Crystals of four elements: band gaps

These are calculated values, not measured ones: band gaps for 10 crystals of four elements, computed with G0W0@PBE using VASP. Before these calculations, the structures had been relaxed with PBEsol. The mean atomic mass is not a calculated result. It follows directly from the chemical formula.

| crystal | mean atomic mass (u) | band gap (eV) |
|---|---|---|
| Zn3TeSeS (P3m1) | 72.5 | 1.24 |
| ScAl2GaN4 (I-4) | 28.1 | 4.25 |
| KTa2AgO6 (R32) | 60.5 | 3.41 |
| Cd2PbSeS2 (P3m1) | 95.9 | 1.71 |
| GePbSeS (R3m) | 97.7 | 0.23 |
| KNa2AlF6 (Fm-3m) | 22.6 | 9.40 |
| CaLi2SiO4 (I-42m) | 18.3 | 7.94 |
| AlGa3As2P2 (Cm) | 56.0 | 2.09 |
| CaCdC2O6 (R-3) | 27.3 | 6.05 |
| Ba2LaTaO6 (R-3) | 69.1 | 5.06 |

- GePbSeS sits at the low end with a band gap of 0.23 eV, and KNa2AlF6 at the high end with 9.40 eV.
- There is a tendency for the band gap to be smaller where the mean atomic mass is higher.
- The trend breaks for Ba2LaTaO6 and AlGa3As2P2. Although Ba2LaTaO6 has the higher mean atomic mass of the two (69.1 u and 56.0 u), its band gap is larger, at 5.06 eV against 2.09 eV.
- For the 3 crystals that contain selenium, the mean band gap comes to 1.06 eV, compared with 5.46 eV for all other entries.

The calculations do not settle whether each of these crystals can be made. Some are paper structures only.